For 7 single layers we calculated net spin moment per atom and work function with optB86b-vdW, using VASP 6.6.1, and collected the results in the table. These calculations start from structures that had already been relaxed with PBE.

<table>
<tr><th>crystal</th><th>net moment per atom (μB)</th><th>work function (eV)</th></tr>
<tr><td>NbCrS4</td><td>0.454</td><td>5.864</td></tr>
<tr><td>CoI2</td><td>0.919</td><td>5.589</td></tr>
<tr><td>NiPS3</td><td>0.385</td><td>5.465</td></tr>
<tr><td>NbCrSe4</td><td>0.417</td><td>5.325</td></tr>
<tr><td>NiPSe3</td><td>0.291</td><td>5.069</td></tr>
<tr><td>NbCrTe4</td><td>0.407</td><td>4.817</td></tr>
<tr><td>ReWMo2Te8</td><td>0.061</td><td>4.245</td></tr>
</table>

For the net spin moment per atom, the two ends of the table are ReWMo2Te8 at 0.061 μB and CoI2 at 0.919 μB. Crystals with a larger work function mostly have a larger net spin moment per atom as well. An exception appears with NbCrS4 (work function 5.864 eV, net spin moment per atom 0.454 μB) and CoI2 (work function 5.589 eV, net spin moment per atom 0.919 μB): the crystal with the larger work function, NbCrS4, has the smaller net spin moment per atom.